Ionisation energy and mean nearest-neighbour distance across a set of sheets that contain sulfur

For this report, 7 sheets that contain sulfur were studied. Their ionisation energy and mean nearest-neighbour distance, as calculated with PBEsol+D3 in SIESTA, are shown in the table.

| crystal | form | ionisation energy (eV) | mean nearest-neighbour distance (Å) |
|---|---|---|---|
| Sb2S2O | single layer | 5.3 | 2.33 |
| As2S3 | single layer | 5.5 | 2.30 |
| Al2SeS | 3 layers | 5.6 | 2.39 |
| Sb2S3 | single layer | 5.9 | 2.72 |
| In3Se2S | single layer | 6.1 | 2.59 |
| Bi2S3 | single layer | 6.4 | 2.78 |
| SnS2 | 2 layers | 6.5 | 2.59 |

The ionisation energy and the mean nearest-neighbour distance seem to follow each other: in most cases, a crystal with a higher ionisation energy also has a larger mean nearest-neighbour distance. An exception is SnS2: its ionisation energy is higher than that of Sb2S3 (6.5 eV against 5.9 eV), yet its mean nearest-neighbour distance is smaller (2.59 Å against 2.72 Å). Among these crystals, the mean nearest-neighbour distance is largest for Bi2S3 (2.78 Å) and smallest for As2S3 (2.30 Å).